SIESTA 5.4.2 was used with WC for all entries. The table holds lattice parameter c, mean nearest-neighbour distance and density. It covers 6 crystals of space group P-3m1 that contain palladium.

| crystal | c (Å) | mean nearest-neighbour distance (Å) | density (g/cm³) |
|---|---|---|---|
| InPdSn2 | 5.478 | 2.7699 | 7.888 |
| In2Pd9Sn | 6.914 | 2.8162 | 11.382 |
| Al3Pd2 | 5.189 | 2.5450 | 6.083 |
| Na2PdC2 | 5.274 | 1.9655 | 3.233 |
| AuPdSn2 | 5.589 | 2.7657 | 10.505 |
| CuPdSb2 | 5.256 | 2.6898 | 8.574 |

The mean nearest-neighbour distance and the density tend to rise together. A larger mean nearest-neighbour distance usually comes with a higher density. Some crystals may not follow. An exception is InPdSn2 compared with AuPdSn2. Its mean nearest-neighbour distance is larger: 2.7699 Å versus 2.7657 Å. Its density is lower: 7.888 g/cm³ versus 10.505 g/cm³. 3 of the crystals contain tin. Their mean density is 9.925 g/cm³. For the others it is 5.963 g/cm³. Among these crystals, In2Pd9Sn has the highest density. Na2PdC2 has the lowest one.